# Minimum direct gap and effective hole mass across crystals of space group Pm that contain nitrogen

I ran GLLB-SC calculations in GPAW 26.7.0 for 10 crystals of space group Pm that contain nitrogen, and the table collects their minimum direct gap and effective hole mass. Before these calculations, the structures had been relaxed with PBE. The mean atomic mass column comes from the chemical formula alone.

| crystal | minimum direct gap (eV) | mean atomic mass (u) | hole mass (mₑ) |
|---|---|---|---|
| HfSi5N8 | 5.1 | 30.8 | 1.37 |
| Si3Ge3N8 | 5.0 | 29.6 | 1.47 |
| ZrSi5N8 | 4.7 | 24.6 | 1.44 |
| HfSiGeN4 | 3.7 | 47.9 | 1.59 |
| Sc4Ga3BN8 | 3.7 | 32.0 | 1.26 |
| Ga3AlN4 | 3.6 | 36.5 | 0.47 |
| ScGa2BN4 | 3.6 | 31.4 | 0.51 |
| Al3InN4 | 3.5 | 31.5 | 0.78 |
| Al2GaInN4 | 2.8 | 36.8 | 0.65 |
| AlIn3N4 | 1.0 | 53.4 | 0.28 |

Of all entries, HfSiGeN4 has the largest effective hole mass, at 1.59 mₑ, and AlIn3N4 has the smallest, at 0.28 mₑ. As a rule, the larger the effective hole mass, the larger the minimum direct gap, although the trend is not strict.

One exception is HfSiGeN4: its effective hole mass is larger than that of HfSi5N8 (1.59 mₑ against 1.37 mₑ), yet its minimum direct gap is smaller (3.7 eV against 5.1 eV). For the crystals that contain silicon, 4 in all, the effective hole mass averages 1.47 mₑ. For the remaining ones it averages 0.66 mₑ.